# Calculated volume per atom and density of crystals that contain aluminium

This table brings together the volume per atom and density of 16 crystals that contain aluminium. The numbers come from calculations with PBE in VASP 6.6.1. The mean atomic mass listed for each crystal is fixed by its formula and is not an outcome of the calculations.

| crystal | structure | volume per atom (Å³) | mean atomic mass (u) | density (g/cm³) |
|---|---|---|---|---|
| AlWAs2 | P3m1 | 18.32 | 90.17 | 8.17 |
| Al2RuB6 | R-3m | 8.61 | 24.43 | 4.71 |
| Hf4AlGa | P4/nbm | 20.08 | 135.11 | 11.18 |
| AlIn | Fd-3m | 22.34 | 70.90 | 5.27 |
| BaZrAl2O6 | R32 | 11.21 | 37.85 | 5.61 |
| AlGa3O6 | R32 | 9.77 | 33.21 | 5.65 |
| Ca4TaNbAl2O12 | I4/mmm | 11.84 | 34.01 | 4.77 |
| Ti2AlN3 | P-3m1 | 9.26 | 27.46 | 4.92 |
| Al4Co3Ni | R3 | 12.19 | 42.93 | 5.85 |
| Al8Cu2AgPt | C222 | 16.06 | 53.82 | 5.56 |
| Al3FeO6 | R3 | 9.18 | 23.28 | 4.21 |
| Al7Ni2Cu3Ru2 | P4mm | 13.12 | 49.93 | 6.32 |
| Al5Co4Ni | P4/m | 11.72 | 42.93 | 6.08 |
| Al5SbAs4 | R3m | 24.82 | 55.64 | 3.72 |
| ZrAl3 | I4/mmm | 17.47 | 43.04 | 4.09 |
| Al5InN6 | C2/m | 9.27 | 27.81 | 4.98 |

As a rule, though not without exceptions, a crystal with a higher mean atomic mass in this table also has a larger volume per atom. Not every crystal fits, though. AlWAs2 has a mean atomic mass of 90.17 u against 55.64 u for Al5SbAs4, but its volume per atom, at 18.32 Å³, is smaller than the 24.82 Å³ of Al5SbAs4.

Al5SbAs4 stands out with the largest volume per atom in the table (24.82 Å³), and Al2RuB6 has the smallest volume per atom (8.61 Å³). The mean volume per atom is 10.50 Å³ among the 4 crystals that contain oxygen and 15.27 Å³ among the rest.